Net spin moment per atom, Fermi velocity and density of states near the Fermi level of crystals that contain manganese

In this exercise we look at 8 crystals that contain manganese. Their net spin moment per atom, Fermi velocity and density of states near the Fermi level were calculated with LDA, using SIESTA, and are listed in the table.

| crystal | structure | net moment per atom (μB) | mean Fermi velocity (×10⁵ m/s) | DOS within 0.2 eV of the Fermi level (states/eV per atom) |
|---|---|---|---|---|
| VMn2Si | Heusler | 0.000 | 2.53 | 0.81 |
| MnSi | NiAs type | 0.000 | 2.99 | 0.91 |
| ScMnCoMo | P4mm | 0.001 | 1.74 | 1.21 |
| MnBe2Co | Heusler | 0.723 | 4.87 | 0.37 |
| MnAl | CsCl type | 0.891 | 2.77 | 1.04 |
| MnZnS2 | P4/mmm | 1.020 | 5.48 | 0.40 |
| MnGa | P4/mmm | 1.147 | 4.94 | 0.49 |
| MnFe | CsCl type | 1.454 | 3.05 | 1.16 |

In most cases, a crystal with a higher density of states near the Fermi level has a lower Fermi velocity. Compare MnFe with VMn2Si. The density of states near the Fermi level of MnFe is higher (1.16 states/eV per atom against 0.81 states/eV per atom), while its Fermi velocity is higher (3.05 ×10⁵ m/s against 2.53 ×10⁵ m/s). For the density of states near the Fermi level, the extremes are ScMnCoMo at 1.21 states/eV per atom and MnBe2Co at 0.37 states/eV per atom.